The band gaps given here for 10 crystals that contain magnesium were obtained by calculation, with evGW@r2SCAN as the method and VASP as the code. The geometries entering the workflow had already been relaxed using r2SCAN, not the method of the property calculations. The mean atomic mass is not a calculated result. It follows directly from the chemical formula.

| crystal | structure | mean atomic mass (u) | band gap (eV) |
|---|---|---|---|
| Mg2GeSnS6 | R3 | 43.23 | 2.57 |
| Mg2ZnCdO4 | P3m1 | 36.30 | 2.92 |
| MgBe4CdTe6 | P3 | 78.20 | 3.35 |
| MgTe | P4_2/mnm | 75.95 | 4.41 |
| MgTe | zinc blende | 75.95 | 4.42 |
| MgTaVO6 | Cm | 39.13 | 5.54 |
| MgS | P6_3mc | 28.18 | 5.84 |
| MgV2O6 | C2/m | 24.69 | 6.03 |
| Mg2GeSnO6 | R3 | 33.59 | 6.42 |
| MgO | rock salt | 20.15 | 8.47 |

In general, a larger band gap goes along with a lower mean atomic mass in these crystals, with some exceptions. Not every pair fits the tendency. The band gap of MgTe (zinc blende) (4.42 eV) is larger than that of Mg2ZnCdO4 (2.92 eV), but the mean atomic mass of MgTe (zinc blende), 75.95 u, is higher than the 36.30 u found for Mg2ZnCdO4. The comparison of MgBe4CdTe6 with Mg2GeSnS6 gives another exception. Although the band gap of MgBe4CdTe6 is larger at 3.35 eV, against 2.57 eV for Mg2GeSnS6, its mean atomic mass of 78.20 u is higher than the 43.23 u found for Mg2GeSnS6. The 5 crystals that contain oxygen have a mean band gap of 5.88 eV, while the remaining crystals average 4.12 eV.